For 17 crystals that contain cadmium, the table shows formation energy, mean nearest-neighbour distance and density. These are results of SevenNet-l3i5+D3(BJ) calculations run in SevenNet. Mean atomic mass is not a calculated result. It follows from the formula.

| crystal | formation energy (eV/atom) | mean nearest-neighbour distance (Å) | density (g/cm³) | mean atomic mass (u) |
|---|---|---|---|---|
| Mg3CdF8 (Pmmm) | −3.23 | 2.0191 | 3.780 | 28 |
| K2CdI2F2 (P4/mmm) | −1.99 | 2.6658 | 3.796 | 69 |
| Cd3Br4F2 (I4/mmm) | −1.28 | 2.4362 | 4.168 | 77 |
| NaCdBO3 (C2/c) | −1.84 | 1.7260 | 4.529 | 32 |
| CdS (zinc blende) | −0.68 | 2.5405 | 4.752 | 72 |
| Cd2AsCl (R3m) | −0.37 | 2.6001 | 4.789 | 84 |
| CdSiAs2 (I-42d) | −0.09 | 2.4331 | 5.056 | 73 |
| CdBr2 (P-3m1) | −1.07 | 2.7998 | 5.183 | 91 |
| MgZn2CdO4 (Pm) | −1.63 | 2.0061 | 5.240 | 41 |
| SrCd2P2 (P-3m1) | −0.61 | 2.7229 | 5.334 | 75 |
| CdI2 (R3m) | −0.86 | 3.0035 | 5.711 | 122 |
| MgCd3O4 (P-43m) | −1.42 | 2.0762 | 5.722 | 53 |
| MgCd2HgTe4 (Cm) | −0.40 | 2.8012 | 5.776 | 120 |
| In2CdTe4 (I-4) | −0.33 | 2.8214 | 5.829 | 122 |
| CdGeO3 (R-3c) | −1.42 | 1.9874 | 7.292 | 47 |
| Cd2GeSnO6 (R3) | −1.46 | 1.9991 | 7.314 | 51 |
| CdSnO3 (Pnma) | −1.50 | 2.1214 | 7.442 | 56 |

A higher mean atomic mass tends to go with a higher formation energy, though not in every case. CdI2 and CdSiAs2 are an exception. The mean atomic mass of CdI2, 122 u, exceeds that of CdSiAs2, 73 u, yet the formation energy of CdI2 is lower: −0.86 eV/atom against −0.09 eV/atom. Taking the 3 crystals that contain fluorine, the formation energy averages −2.17 eV/atom, against −0.98 eV/atom for the remainder. At the top of the range in formation energy stands CdSiAs2, with −0.09 eV/atom. At the bottom stands Mg3CdF8, with −3.23 eV/atom.